For 15 crystals that contain strontium we calculated the net spin moment per atom, density of states near the Fermi level and degree of spin polarisation near the Fermi level with r2SCAN, using the unnamed plane-wave code. The results are collected in the table below. Structural relaxation was done separately, with PBEsol, ahead of the calculations reported here. The mean atomic mass in the table is not a calculated result. It follows directly from the formula.

| crystal | structure | net moment per atom (μB) | mean atomic mass (u) | DOS within 0.2 eV of the Fermi level (states/eV per atom) | degree of spin polarisation (%) |
|---|---|---|---|---|---|
| SrMnTeO | Cmcm | 0.97 | 71.54 | 0.3 | 15 |
| Sr3Fe2O5 | Immm | 0.67 | 45.45 | 0.2 | 44 |
| SrRuO3 | cubic perovskite | 0.42 | 47.34 | 0.2 | 67 |
| Sr2AlFeO6 | P4/mmm | 0.34 | 35.41 | 0.2 | 22 |
| SrRu2PbO6 | I-42m | 0.40 | 59.30 | 0.3 | 75 |
| Sr2CrO4 | I4/mmm | 0.29 | 41.60 | 0.4 | 100 |
| Sr2RuPbO6 | P4/mmm | 0.25 | 57.95 | 0.3 | 75 |
| SrVBi2 | I4/mmm | 0.75 | 139.13 | 0.3 | 78 |
| SrFeTeO | Cmcm | 0.96 | 71.77 | 0.3 | 7 |
| Sr2RuGeO6 | I4/m | 0.20 | 44.49 | 0.3 | 100 |
| Sr2TiRuO6 | I4/m | 0.20 | 42.02 | 0.2 | 100 |
| Sr2VO4 | I4/mmm | 0.14 | 41.45 | 0.3 | 95 |
| SrRuO3 | Imma | 0.40 | 47.34 | 0.2 | 99 |
| SrRuS3 | Imma | 0.40 | 56.97 | 0.5 | 84 |
| Sr2TiCrO6 | P4/mmm | 0.20 | 37.11 | 0.3 | 100 |

The table shows an inverse tendency between net spin moment per atom and degree of spin polarisation near the Fermi level. A larger net spin moment per atom mostly comes with a lower degree of spin polarisation near the Fermi level. SrVBi2 and Sr2AlFeO6 go against this tendency. The net spin moment per atom of SrVBi2 (0.75 μB) is larger than that of Sr2AlFeO6 (0.34 μB), yet its degree of spin polarisation near the Fermi level (78 %) is higher than the degree of spin polarisation near the Fermi level of Sr2AlFeO6 (22 %). The 3 crystals that contain iron have a mean degree of spin polarisation near the Fermi level of 24 %. The others average 82 %.